Crystals of space group P4/nbm: formation energy, mean nearest-neighbour distance and density

The table below gives the formation energy, mean nearest-neighbour distance and density of 12 crystals of space group P4/nbm. All values were obtained from PBEsol calculations carried out in VASP 6.6.1.

| crystal | formation energy (eV/atom) | mean nearest-neighbour distance (Å) | density (g/cm³) |
|---|---|---|---|
| PtSn4 | -0.32 | 2.80 | 9.487 |
| Cd4Pt | -0.08 | 2.73 | 10.259 |
| LaGa6 | -0.40 | 2.58 | 6.764 |
| ZrTiO4 | -3.34 | 1.92 | 5.394 |
| YTaO4 | -3.35 | 1.97 | 7.756 |
| LaAl2BiO6 | -2.82 | 2.01 | 7.704 |
| YNbO4 | -3.29 | 1.96 | 5.711 |
| HfTiO4 | -3.39 | 1.92 | 7.859 |
| PtBi4 | -0.13 | 2.92 | 12.397 |
| Na2CaV4O12 | -2.52 | 1.80 | 3.010 |
| LaAl6 | -0.20 | 2.68 | 3.529 |
| NiBi4 | 0.01 | 2.83 | 11.259 |

Broadly speaking, the formation energy follows the mean nearest-neighbour distance: where one is larger, the other is usually higher. This tendency is not without exceptions. YTaO4 has a larger mean nearest-neighbour distance than Na2CaV4O12 (1.97 Å against 1.80 Å), yet its formation energy is lower (-3.35 eV/atom against -2.52 eV/atom). Of the crystals considered, NiBi4 has the highest formation energy, at 0.01 eV/atom, whereas HfTiO4, at -3.39 eV/atom, has the lowest.